Listed below are the maximum atomic spin moment and gap between filled and empty levels of 8 point defects in crystals that contain oxygen, as obtained from calculations at the HSE06 level with the unnamed code. Prior to these calculations, all structures were relaxed with r2SCAN.

```
crystal,crystal structure,defect,max. spin moment of an atom (μB),gap between filled and empty levels (eV)
CaSO4,Cmcm,"In-doped, cell of 48 atoms",0.30,1.60
CuPb2TeO6,I4/m,"P-doped, cell of 50 atoms",0.76,0.95
TaInO4,P2/c,3.12% P,0.45,2.06
Mg2SiO4,spinel,"Sb-doped, cell of 56 atoms",0.19,1.78
BaGeB2O6,R-3,"Ga-doped, cell of 70 atoms",0.08,0.25
MgMoO4,C2/m,"In-doped, cell of 24 atoms",0.41,0.30
YTaO4,C2/c,"Ba-doped, cell of 24 atoms",0.48,1.58
Ba2CoO4,Pnma,"Pt-doped, cell of 28 atoms",3.04,0.00
```

No consistent tendency in the maximum atomic spin moment can be read from the gap between filled and empty levels for this set of crystals. The largest gap between filled and empty levels in the table belongs to TaInO4 with 3.12% P, with 2.06 eV. At the other end of the range lies Pt-doped Ba2CoO4, with 0.00 eV.